## Crystals of space group C2/m: calculated longitudinal speed of sound, Poisson's ratio, volume per atom and shear modulus

The following table contains calculated longitudinal speed of sound, Poisson's ratio, volume per atom and shear modulus for 13 crystals of space group C2/m. All calculations used SevenNet-0 and were run in SevenNet.

| crystal | longitudinal speed of sound (km/s) | Poisson's ratio | volume per atom (Å³) | shear modulus (GPa) |
|---|---|---|---|---|
| Mg2Sb2O7 | 5.44 | 0.32 | 14.27 | 33 |
| Fe2Sb2O7 | 4.34 | 0.33 | 14.59 | 23 |
| CaMgCdO3 | 5.84 | 0.35 | 14.71 | 34 |
| ZrRuPb2O6 | 5.25 | 0.34 | 13.57 | 57 |
| Li2AlGaO4 | 7.28 | 0.27 | 8.74 | 70 |
| Sr2ZrNbO6 | 6.45 | 0.33 | 13.97 | 57 |
| Sn2Te2SeS | 2.41 | 0.33 | 30.25 | 8 |
| Zr3Hf2O10 | 6.81 | 0.31 | 11.18 | 98 |
| Lu2AlGaO6 | 5.85 | 0.29 | 11.20 | 83 |
| Mn2TeS | 3.63 | 0.32 | 20.52 | 19 |
| Ba2SrCaCu4Bi4 | 2.83 | 0.33 | 28.97 | 14 |
| Ti2CuMo9 | 5.33 | 0.43 | 15.52 | 32 |
| Al3CoIr2 | 4.65 | 0.43 | 13.15 | 30 |

Across the table, the volume per atom is largest for Sn2Te2SeS (30.25 Å³) and smallest for Li2AlGaO4 (8.74 Å³). In most cases, a crystal whose shear modulus is higher has a volume per atom that is smaller. The trend does not hold for CaMgCdO3 and Al3CoIr2. The shear modulus is higher for CaMgCdO3 (34 GPa) than for Al3CoIr2 (30 GPa), but the volume per atom of CaMgCdO3, 14.71 Å³, is larger than the 13.15 Å³ of Al3CoIr2. The 8 crystals that contain oxygen have a mean volume per atom of 12.78 Å³, compared with 21.68 Å³ for the remainder.